Calculated mean nearest-neighbour distance and energy above the bulk for single layers

Below you'll find mean nearest-neighbour distance and energy above the bulk for 19 single layers. These are calculated values (PET-OMat-S+D3(BJ), run in UPET).

| crystal | mean nearest-neighbour distance (Å) | energy above the bulk (J/m²) |
|---|---|---|
| CaCdBr4 | 2.830 | 0.19 |
| ZnCd2Cl6 | 2.555 | 0.20 |
| AlAgCl4 | 2.388 | 0.21 |
| SiPbAs2 | 2.462 | 0.22 |
| GaSBr | 2.467 | 0.25 |
| Si2AsP | 2.301 | 0.30 |
| GaIn3Se4 | 2.591 | 0.30 |
| GeSnS4 | 2.459 | 0.31 |
| GaInTe2 | 2.697 | 0.31 |
| Sc2Sb2Te3S3 | 2.653 | 0.36 |
| Bi2Sb2TeSe4S | 2.828 | 0.36 |
| Bi2Te2S | 3.002 | 0.36 |
| Tl2O | 2.560 | 0.37 |
| As4P3I3 | 2.556 | 0.37 |
| SbAsTeSe2 | 2.775 | 0.39 |
| PtSn2Se4S2 | 2.545 | 0.40 |
| InBi2SbTe6 | 3.007 | 0.40 |
| ZrHfSeS3 | 2.564 | 0.41 |
| Pd3P2S8 | 2.113 | 0.48 |

In this set, knowing the energy above the bulk doesn't tell you much about the mean nearest-neighbour distance. InBi2SbTe6 has the largest mean nearest-neighbour distance in the table (3.007 Å), and Pd3P2S8 has the smallest mean nearest-neighbour distance (2.113 Å).